Using PBEsol within GPAW, we calculated the effective hole mass, effective electron mass and band gap of 14 crystals that contain boron. The results are collected in the table. The geometries used here were obtained from an earlier relaxation with PBE. Values of the mean atomic mass follow from the formula of each crystal and are not calculation results.

```
crystal           mean atomic mass (u)  hole mass (mₑ)  electron mass (mₑ)  band gap (eV)
GaBSbAs (R3m)                    69.30           0.131                0.30           0.63
ScBBi2O6 (R3)                    56.97           1.375                1.20           2.86
AgBS2 (I-42d)                    45.70           0.804                0.37           1.91
ZrHgB2O6 (R-3)                   40.94           1.080                0.80           2.31
Al2BAs2P (Imm2)                  40.93           0.250                0.34           0.52
InB2P3 (R3)                      38.23           0.339                0.37           0.42
GaBP2 (R3m)                      35.62           0.257                0.32           0.39
Al4GaInB2P8 (Pm)                 35.12           0.286                0.35           0.61
AlGaBP3 (C222_1)                 33.41           0.310                0.34           1.11
B4SbP3 (P-43m)                   32.24           0.292                0.29           0.80
ZrCdB2O6 (R-3)                   32.12           1.203                0.65           3.65
LaB3O6 (C2)                      26.73           3.468                1.64           4.78
InB3O6 (C2)                      24.32           2.658                0.60           3.19
LiBS2 (I-42d)                    20.47           0.479                0.42           2.34
```

- With some exceptions, the crystals with a larger effective electron mass also show a larger effective hole mass.
- This tendency is not without exceptions. Although Al2BAs2P has the larger effective electron mass (0.34 mₑ against 0.29 mₑ for B4SbP3), its effective hole mass of 0.250 mₑ is smaller than that of B4SbP3, 0.292 mₑ.
- The effective electron mass ranges from 0.29 mₑ for B4SbP3 to 1.64 mₑ for LaB3O6.